Calculated elastic constant C13 and shear modulus of crystals that contain hafnium

Listed below are 17 crystals that contain hafnium with their elastic constant C13 and shear modulus. All values were calculated with PBE, using the unnamed code.

| crystal | C13 (GPa) | shear modulus (GPa) |
|---|---|---|
| HfBe5 (P6/mmm) | 48.8 | 121.95 |
| Hf2Sn2PI (P4mm) | 50.0 | 31.33 |
| ZrHfBe10 (P6/mmm) | 50.9 | 117.87 |
| HfO2 (P4_2/nmc) | 59.8 | 40.32 |
| Mg2HfSiO6 (R3) | 65.3 | 88.27 |
| CaHf2PbO6 (P4/mmm) | 78.0 | 81.55 |
| Ba2ZrHfO6 (P4/mmm) | 78.9 | 95.28 |
| KLaHf2O6 (P4/mmm) | 92.7 | 90.24 |
| Mg2HfSnO6 (R3) | 93.2 | 88.48 |
| Zr4HfO10 (I4/m) | 94.5 | 105.15 |
| ZrHfTiGeO8 (I-4) | 118.0 | 53.60 |
| HfB2 (P6/mmm) | 119.8 | 242.95 |
| ZrHfGe2O8 (I-4) | 125.0 | 86.88 |
| HfGeO4 (I4_1/a) | 127.0 | 89.71 |
| HfVO4 (I4_1md) | 136.0 | 97.58 |
| HfTi2PbO6 (P4/mmm) | 147.5 | 32.18 |
| HfMoN2 (P-6m2) | 206.9 | 121.20 |

Knowing the elastic constant C13 of a crystal in this table says little about its shear modulus. Of the crystals listed, HfMoN2 has the highest elastic constant C13 (206.9 GPa). The lowest belongs to HfBe5 (48.8 GPa). For Hf2Sn2PI and ZrHfBe10 the elastic constant C13 is nearly equal, 50.0 GPa against 50.9 GPa, whilst the shear modulus is 31.33 GPa against 117.87 GPa.